This table contains 7 crystals of space group I4/mmm together with their Fermi velocity, density of states near the Fermi level and volume per atom. None of the values were taken from elsewhere, since I calculated all of them with SCAN+rVV10 in VASP.

| crystal | mean Fermi velocity (×10⁵ m/s) | DOS within 0.2 eV of the Fermi level (states/eV per atom) | volume per atom (Å³) |
|---|---|---|---|
| Pt2Rh | 4.1 | 1.7 | 14.29 |
| PdPt2 | 3.7 | 1.7 | 14.65 |
| KC2 | 1.1 | 1.3 | 21.79 |
| AuPt2 | 4.0 | 1.1 | 15.44 |
| AgPt2 | 3.6 | 1.1 | 15.35 |
| KN2 | 3.5 | 0.6 | 17.66 |
| Pt2Si | 10.5 | 0.2 | 14.89 |

I found the largest volume per atom for KC2, at 21.79 Å³, while the smallest belongs to Pt2Rh, at 14.29 Å³. Crystals with a higher Fermi velocity mostly have a smaller volume per atom, though this is a tendency and not a strict rule. For AuPt2 and PdPt2, the relation is reversed. The Fermi velocity of AuPt2 is higher (4.0 ×10⁵ m/s against 3.7 ×10⁵ m/s), but its volume per atom is larger (15.44 Å³ against 14.65 Å³).